### Calculated mean nearest-neighbour distance and density of crystals of space group R32 that contain silicon

Listed below are the calculated mean nearest-neighbour distance and density of 6 crystals of space group R32 that contain silicon. The calculations were done with PET-OMat-S in UPET. The mean atomic mass in the table is not a result of the calculations. It follows directly from the chemical formula.

| crystal | mean nearest-neighbour distance (Å) | density (g/cm³) | mean atomic mass (u) |
|---|---|---|---|
| Zn5Si | 2.61 | 6.1 | 59 |
| Sr2SiCO6 | 1.66 | 3.3 | 31 |
| SiO2 | 1.63 | 2.0 | 20 |
| Ba3SrSi8 | 2.75 | 4.0 | 60 |
| Cr3Mo3Si2 | 2.42 | 7.9 | 63 |
| Ba3Al3SiGe2 | 2.87 | 4.3 | 74 |

Looking down the table, one sees that the mean atomic mass mostly follows the density: crystals with a higher density usually have a higher mean atomic mass. A comparison of Zn5Si with Ba3SrSi8 runs against this tendency: Zn5Si has a higher density (6.1 g/cm³ against 4.0 g/cm³), and yet its mean atomic mass, 59 u, is lower than the 60 u of Ba3SrSi8. The volume per atom is 25.3 Å³ for Ba3SrSi8 and 16.0 Å³ for Zn5Si. Since density is mean atomic mass over volume per atom, this larger volume makes Ba3SrSi8 the less dense crystal even though its atoms are heavier on average. The highest density in the table belongs to Cr3Mo3Si2, with 7.9 g/cm³, and the lowest density to SiO2, with 2.0 g/cm³.